### Computed formation energy and volume per atom of crystals that contain potassium

This table collects calculated formation energy and volume per atom for 17 crystals that contain potassium. The method throughout is PET-MAD-S 1.6+D3(BJ), and the program is UPET 0.3.1. Whether all of these crystals can be prepared is not something these calculations can answer. Some are known only from calculations.

```
crystal	formation energy (eV/atom)	volume per atom (Å³)
K5Br2Cl3 (R-3m)	-2.262	32.106
KLaCl4 (R-3m)	-2.680	29.506
K2Ca2BrCl5 (Cmmm)	-2.548	31.224
KAlAgF5 (Pmmm)	-3.016	14.643
K2TaNbS6 (Fm-3m)	-1.276	22.569
KGaTeS (R3m)	-0.853	33.747
KLiSb2F12 (R-3m)	-2.739	17.920
KHgSe (C2/m)	-0.844	30.250
CsKAgSbCl6 (F-43m)	-1.520	29.612
K2AgP (Cmcm)	-0.464	27.146
KYS2 (R-3m)	-2.314	25.418
KAl2AgF8 (Cmmm)	-3.309	12.343
CsK2Bi (Heusler)	-0.574	40.124
RbKAl2F8 (Cmmm)	-3.691	13.171
KHF2 (I4/mcm)	-2.478	13.043
K5NaS3 (P-62m)	-1.182	30.983
KYI2F2 (R3m)	-2.737	26.817
```

The volume per atom and the formation energy tend to go together here. Where the volume per atom is larger, the formation energy is mostly higher as well. Compare K5Br2Cl3 with K2AgP: the volume per atom of K5Br2Cl3 is larger (32.106 Å³ against 27.146 Å³), while its formation energy is lower (-2.262 eV/atom against -0.464 eV/atom). This runs against the tendency. The volume per atom ranges from 12.343 Å³ for KAl2AgF8 to 40.124 Å³ for CsK2Bi.